For this part of the report, 7 crystals of two elements were calculated with PET-OMAD-S in UPET, and their elastic constant C12, longitudinal speed of sound and Grüneisen parameter are given in the table.

| crystal | structure | C12 (GPa) | longitudinal speed of sound (km/s) | Grüneisen parameter at 300 K |
|---|---|---|---|---|
| CaGe2 | R-3m | 27.48 | 4.87 | 1.207 |
| CuBr | wurtzite | 48.98 | 3.49 | 1.699 |
| CaPd | CsCl type | 53.20 | 3.81 | 1.747 |
| InPd | CsCl type | 114.83 | 4.03 | 2.883 |
| TaGa3 | I4/mmm | 145.43 | 4.45 | 2.629 |
| PdSi | P2_13 | 148.61 | 5.20 | 2.756 |
| PdPt | P4/mmm | 156.92 | 4.29 | 2.758 |

InPd came out with the largest Grüneisen parameter, 2.883, and CaGe2 with the smallest Grüneisen parameter, 1.207. When the crystals were compared, those with a larger Grüneisen parameter mostly also had a higher elastic constant C12.

An exception to this was InPd: its Grüneisen parameter (2.883) was larger than that of PdSi (2.756), but its elastic constant C12 (114.83 GPa) was lower than that of PdSi (148.61 GPa). The mean Grüneisen parameter was 2.536 for the 4 crystals that contain palladium and 1.845 for the remaining ones.